Calculations with PBEsol in VASP 6.6.1 supplied the volume per atom and density shown below for 14 crystals that contain platinum. Mean atomic masses are derived from the formulae, not from the calculations.

| crystal | volume per atom (Å³) | density (g/cm³) | mean atomic mass (u) |
|---|---|---|---|
| Ba2LiPtAs2 (P-6m2) | 25.4 | 6.821 | 104.4 |
| ZrHfPt2Ge2 (P-4m2) | 19.1 | 11.684 | 134.2 |
| TaPt (P4/nmm) | 16.4 | 19.000 | 188.0 |
| PtPb4O6 (R-3c) | 16.2 | 10.409 | 101.8 |
| PdPt3SiGe3 (Pm) | 15.8 | 12.331 | 117.2 |
| MnCoPdPt5 (Pmm2) | 14.2 | 17.509 | 149.5 |
| LiGa2Pt (Heusler) | 14.1 | 10.053 | 85.4 |
| NiPtGe (Pmn2_1) | 13.9 | 13.030 | 108.8 |
| Co3Pd3Pt2 (P4mm) | 13.3 | 13.878 | 110.8 |
| Fe2Pt (CdI2 type) | 13.0 | 13.073 | 102.3 |
| NbCo2Pt (P4/mmm) | 12.8 | 13.114 | 101.5 |
| Co3Cu3Pt2 (P-4m2) | 12.1 | 13.040 | 94.7 |
| FeNi2Pt (Pm) | 11.9 | 12.861 | 92.1 |
| MnCoNi5Pt (Immm) | 11.3 | 11.040 | 75.3 |

As a rule, though not without exceptions, the crystals whose volume per atom is larger also have the higher mean atomic mass. Compared with MnCoPdPt5, Ba2LiPtAs2 has the larger volume per atom (25.4 Å³ against 14.2 Å³) and yet the lower mean atomic mass (104.4 u against 149.5 u). The volumes per atom of TaPt and PtPb4O6, 16.4 Å³ and 16.2 Å³, are nearly equal, whereas their mean atomic masses, 188.0 u and 101.8 u, are distinctly apart. At one end of the range stands Ba2LiPtAs2, with a volume per atom of 25.4 Å³. At the other stands MnCoNi5Pt, with 11.3 Å³. Among the entries, 5 crystals contain cobalt. Their mean volume per atom is 12.7 Å³, while that of the others is 16.2 Å³.

Such calculations leave open whether each of these crystals can be made, and some of them exist only on paper.